## Calculated mean nearest-neighbour distance, surface energy and work function for films with (111) faces

The table lists the mean nearest-neighbour distance, surface energy and work function of 7 films with (111) faces, all calculated with PBEsol in VASP 6.6.1.

```
crystal     crystal structure    film  mean nearest-neighbour distance (Å)  surface energy (J/m²)  work function (eV)
Ta(111)                   bcc  10.4 Å                                 2.72                  2.990               3.928
Co(111)                   fcc   6.0 Å                                 2.42                  2.517               5.172
Zr(111)                   fcc   5.1 Å                                 2.96                  1.651               4.216
InPt3(111)         Cu3Au type   4.6 Å                                 2.74                  1.587               5.045
Au(111)                   bcc   5.6 Å                                 2.65                  0.972               5.386
Mg3Sn(111)         Cu3Au type  10.3 Å                                 3.12                  0.613               3.775
In(111)                   bcc   4.3 Å                                 3.23                  0.568               4.132
```

As the surface energy grows, the mean nearest-neighbour distance tends to fall, though not in every case. An exception appears between Zr(111) (surface energy 1.651 J/m², mean nearest-neighbour distance 2.96 Å) and Au(111) (surface energy 0.972 J/m², mean nearest-neighbour distance 2.65 Å). The surface energy is higher for Zr(111), but its mean nearest-neighbour distance is larger. The surface energy spans from 0.568 J/m² for In(111) to 2.990 J/m² for Ta(111).